The table lists the mean nearest-neighbour distance, maximum zone-centre phonon frequency without LO shift and minimum optical phonon frequency of 11 crystals of three elements, calculated with RPBE in SIESTA 5.4.2.

```
crystal                    mean nearest-neighbour distance (Å)  max. phonon at Γ, no LO shift (cm⁻¹)  min. optical phonon at Γ (cm⁻¹)
TaSiC2 (P-4m2)                                           1.992                                 706.1                           193.73
BaNbO3 (cubic perovskite)                                2.252                                 477.5                           120.40
SnPbO3 (cubic perovskite)                                2.271                                 617.5                          −128.70
InBiF4 (Cmmm)                                            2.376                                 400.9                           −45.03
YScN2 (P4/mmm)                                           2.377                                 509.0                          −132.74
PdPtBr8 (Imm2)                                           2.506                                 221.0                            13.86
Ga3Sb2P (I-4m2)                                          2.606                                 298.2                            49.44
Ga3Sb2As (Imm2)                                          2.613                                 235.1                            58.22
YMoSi (P4/nmm)                                           2.747                                 329.6                           123.49
In3Sb2P (I-4m2)                                          2.790                                 258.9                            38.61
In2SbAs (P-4m2)                                          2.797                                 185.2                            44.80
```

Where the mean nearest-neighbour distance is larger, the maximum zone-centre phonon frequency without LO shift is mostly lower. An exception is YMoSi. With a larger mean nearest-neighbour distance than PdPtBr8 (2.747 Å and 2.506 Å), it has the higher maximum zone-centre phonon frequency without LO shift (329.6 cm⁻¹ and 221.0 cm⁻¹). The mean nearest-neighbour distance ranges from 1.992 Å for TaSiC2 to 2.797 Å for In2SbAs. Imaginary phonon frequencies are listed here as negative values. A structure with one or more of them is not stable in this form.